### A table of band gap and lattice parameter c for crystals of space group I-42d

The table below lists the band gap and lattice parameter c of 6 crystals of space group I-42d. All values were calculated with HISS+SOC using the unnamed plane-wave code.

| crystal | band gap (eV) | c (Å) |
|---|---|---|
| LiGaSe2 | 3.6 | 10.781 |
| LiGaS2 | 4.9 | 10.234 |
| GeSe2 | 2.9 | 9.514 |
| GaCuS2 | 2.9 | 10.467 |
| MgGeP2 | 2.4 | 10.553 |
| CuBSe2 | 2.7 | 9.545 |

Knowing the band gap of a crystal here tells us little about its lattice parameter c. On average, the lattice parameter c is 10.494 Å for the 3 crystals that contain gallium and 9.871 Å for the rest.